The table below lists 14 crystals of space group P3m1 that contain silver with their basal-plane Drude plasma energy, formation energy and basal-plane product of resistivity and mean free path, all calculated with r2SCAN in the unnamed plane-wave code.

| crystal | basal-plane Drude plasma energy (eV) | formation energy (eV/atom) | basal-plane product of resistivity and mean free path (×10⁻¹⁶ Ω m²) |
|---|---|---|---|
| InAgAuPd | 6.33 | -0.16 | 13.31 |
| AgAuPdSn2 | 6.31 | -0.11 | 12.35 |
| Ti2AlAg | 3.19 | -0.10 | 16.94 |
| In3NiAg | 5.67 | -0.09 | 15.55 |
| TiAl2Ag | 3.78 | -0.03 | 10.46 |
| InAg2Au | 6.66 | -0.01 | 13.11 |
| Al2CuAg | 6.84 | 0.00 | 11.37 |
| TiGa2Ag | 3.88 | 0.02 | 11.32 |
| Ga2Cu3Ag | 8.48 | 0.06 | 7.48 |
| TiIn2Ag | 3.54 | 0.10 | 16.62 |
| In2CuAg | 8.25 | 0.15 | 9.02 |
| CuAgRhIr | 6.11 | 0.16 | 6.91 |
| AgIrRuMo | 6.92 | 0.19 | 6.25 |
| In2Cu3Ag | 8.13 | 0.20 | 8.65 |

The formation energy and the basal-plane product of resistivity and mean free path tend to move in opposite directions in this table. TiIn2Ag has a higher formation energy than TiAl2Ag (0.10 eV/atom vs. -0.03 eV/atom), yet the basal-plane product of resistivity and mean free path of TiIn2Ag is larger: 16.62 ×10⁻¹⁶ Ω m² vs. 10.46 ×10⁻¹⁶ Ω m². For the 3 crystals that contain gold, the mean formation energy comes to -0.09 eV/atom, compared with 0.06 eV/atom for all other entries.